### Crystals that contain cadmium compared by mean nearest-neighbour distance and formation energy

For 12 crystals that contain cadmium, the mean nearest-neighbour distance and formation energy were calculated with MACE-MPA-0, using MACE, and the results are collected in the following table.

| crystal | mean nearest-neighbour distance (Å) | formation energy (eV/atom) |
|---|---|---|
| Cd7Pb (P4/mmm) | 3.18 | 0.03 |
| Cd4Te3Se (P4/mmm) | 2.93 | −0.34 |
| MnCd (CsCl type) | 2.84 | 0.27 |
| Li2CdSiTe4 (I-4) | 2.65 | −0.55 |
| Zn2CdSe2S (Cm) | 2.45 | −0.70 |
| ZnCd2O3 (P-3m1) | 2.29 | −1.22 |
| ZnCdO2 (Pmmn) | 2.18 | −1.26 |
| ZnCdO2 (I4_1/amd) | 2.11 | −1.26 |
| CdNi3C (Pm-3m) | 2.09 | 0.03 |
| CdTiO3 (R3c) | 1.95 | −2.38 |
| CdSiO3 (R32) | 1.91 | −1.94 |
| CdCO3 (Pnma) | 1.50 | −1.50 |

Of the crystals listed, MnCd has the highest formation energy, at 0.27 eV/atom, and CdTiO3 the lowest formation energy, at −2.38 eV/atom. A higher formation energy is, for the most part, accompanied by a larger mean nearest-neighbour distance.

One departure concerns CdNi3C and Zn2CdSe2S. With a formation energy of 0.03 eV/atom, CdNi3C exceeds Zn2CdSe2S (−0.70 eV/atom), while its mean nearest-neighbour distance, at 2.09 Å, is smaller than that of Zn2CdSe2S, at 2.45 Å. A similar exception is presented by CdCO3 and CdTiO3. Of the two, CdCO3 has the higher formation energy (−1.50 eV/atom and −2.38 eV/atom, respectively), while its mean nearest-neighbour distance of 1.50 Å is nonetheless smaller than the value of 1.95 Å obtained for CdTiO3.